**Computed defect formation energy, outward shift of the neighbours and gap between filled and empty levels of point defects in crystals that contain aluminium**

Below you will find defect formation energy, outward shift of the neighbours and gap between filled and empty levels of 13 point defects in crystals that contain aluminium. The numbers come from PBEsol calculations run in VASP 6.6.1.

```
crystal,crystal structure,defect,defect formation energy (eV),mean outward shift of neighbours (Å),gap between filled and empty levels (eV)
AlFeBi2O6,R3,"Al-on-Bi antisite (site 2 of 2), cell of 40 atoms",-2.20,-0.3,0.71
AlBiO3,R3c,"Al-on-Bi antisite, cell of 40 atoms",-2.09,-0.3,2.98
AlGaIn2O6,Cm,"Ga-on-In antisite (site 1 of 2), cell of 30 atoms",-0.45,-0.1,1.93
AlBN2,Pm,"Al vacancy, cell of 31 atoms",5.52,-0.1,0.17
ScAl5N6,Cm,"N vacancy (site 2 of 6), cell of 35 atoms",4.40,-0.1,0.22
Al4GaAs2P3,R3m,"P-on-As antisite (next to 1 Al and 3 Ga), cell of 30 atoms",-0.23,-0.1,1.09
Al2In3As4P,R3m,"P-on-As antisite (next to 1 Al and 3 In), cell of 30 atoms",-0.15,-0.1,0.45
Al3Ga2InN6,P3m1,"Ga-on-Al antisite (site 3 of 3), cell of 36 atoms",1.75,0.0,1.19
Al2GaIn3N6,P31m,"Ga-on-Al antisite, cell of 36 atoms",1.65,0.0,0.70
Al2TeSe,–,"Te-on-Se antisite, sheet, cell of 36 atoms",0.59,0.1,1.49
ScAlN2,Cm,"Sc vacancy (site 3 of 3), cell of 35 atoms",8.68,0.1,0.00
Al3Ga2AsP4,R3m,"As-on-Al antisite (site 3 of 3), cell of 30 atoms",2.62,0.1,0.20
Al6GaP7,R3m,"Al-on-P antisite (site 7 of 7), cell of 42 atoms",4.34,0.2,0.00
```

Averaged over the 3 crystals that contain oxygen, the gap between filled and empty levels is 1.87 eV. The others average 0.55 eV. In most cases a higher defect formation energy goes along with a smaller gap between filled and empty levels. The Ga-on-Al antisite in Al3Ga2InN6 and the P-on-As antisite in Al2In3As4P are a case where it does not hold. The Ga-on-Al antisite in Al3Ga2InN6 has 1.75 eV for defect formation energy and the P-on-As antisite in Al2In3As4P has −0.15 eV, yet the gap between filled and empty levels of the Ga-on-Al antisite in Al3Ga2InN6 is larger, at 1.19 eV against 0.45 eV. The same kind of exception shows up for the Te-on-Se antisite in Al2TeSe and the Al-on-Bi antisite in AlFeBi2O6. Although the Te-on-Se antisite in Al2TeSe has the higher defect formation energy of the two (0.59 eV vs. −2.20 eV), its gap between filled and empty levels of 1.49 eV is larger than the 0.71 eV of the Al-on-Bi antisite in AlFeBi2O6.

Quick note on the defects: they are neutral, and the energies assume exchange of atoms with the pure elements.